Density and lattice parameter a of crystals of space group Fm-3m that contain bromine from calculation

We calculate the density and lattice parameter a of 7 crystals of space group Fm-3m that contain bromine with PET-OMAD-S, using UPET, and collect the results in the table below. You do not need a calculation for the mean atomic mass, since the formula already gives it.

| crystal | mean atomic mass (u) | density (g/cm³) | a (Å) |
|---|---|---|---|
| Cs3ScBr6 | 92 | 3.7 | 11.8655 |
| Cs3YBr6 | 97 | 3.6 | 12.1596 |
| Cs2NaYBr6 | 86 | 4.0 | 11.2242 |
| Cs2AgAsBr6 | 93 | 4.9 | 10.8223 |
| Cs3LaBr6 | 102 | 3.5 | 12.4595 |
| Na6CdBr8 | 59 | 3.6 | 11.8483 |
| Cs2YAgBr6 | 94 | 4.6 | 11.0948 |

As the density rises, the lattice parameter a tends to fall. The tendency breaks for Cs3ScBr6 and Na6CdBr8. With 3.7 g/cm³ against 3.6 g/cm³, the density of Cs3ScBr6 is higher, yet its lattice parameter a (11.8655 Å) is larger than that of Na6CdBr8 (11.8483 Å).

Of all entries, Cs3LaBr6 shows the largest lattice parameter a (12.4595 Å) and Cs2AgAsBr6 the smallest (10.8223 Å). Go down the group in Cs3ScBr6 11.8655 Å, Cs3YBr6 12.1596 Å, Cs3LaBr6 12.4595 Å, and the lattice parameter a increases each time.